# Minimum direct gap and electron affinity of films that contain magnesium

The table lists minimum direct gap and electron affinity for 12 films that contain magnesium. All values were calculated with PBE in VASP.

| crystal | crystal structure | film | minimum direct gap (eV) | electron affinity (eV) |
|---|---|---|---|---|
| MgTe(10-10) | P6_3mc | 12.0 Å | 1.90 | 3.7 |
| Mg5Se2S3(11-20) | R3m | 6.2 Å | 2.88 | 3.2 |
| Mg2ZnO3(001) | Immm | 4.5 Å | 0.37 | 3.5 |
| CaMg2ZnO4(001) | – | 9 Å, Ca at the surface | 1.96 | 1.4 |
| MgSnS2(110) | P4/mmm | 5.6 Å | 1.52 | 3.0 |
| MgH2(100) | rutile | 9.0 Å | 3.74 | 2.7 |
| Mg3Se2S(11-20) | P3m1 | 4.2 Å | 3.23 | 3.3 |
| CaMgH4(001) | P2_1/m | 12.0 Å | 3.34 | 2.2 |
| MgF2(001) | rutile | 10.8 Å | 5.97 | 1.9 |
| CaMgS2(10-10) | R-3m | 6.7 Å | 1.86 | 3.3 |
| MgSnAs2(110) | I-42d | 8.7 Å | 1.04 | 4.3 |
| Mg3SeO2(11-20) | P-3m1 | 5.0 Å | 0.18 | 4.1 |

Sorted by electron affinity, the crystals show a mostly falling minimum direct gap. A crystal with a larger electron affinity usually has a smaller minimum direct gap. Compare MgH2(100) and CaMg2ZnO4(001). For MgH2(100), the electron affinity is 2.7 eV, for CaMg2ZnO4(001) it is 1.4 eV. So the electron affinity of MgH2(100) is larger. But the minimum direct gap of MgH2(100), 3.74 eV, is larger than that of CaMg2ZnO4(001), 1.96 eV. Split the table by whether the crystals contain calcium. The 3 that do have a mean electron affinity of 2.3 eV. The others have a mean of 3.3 eV.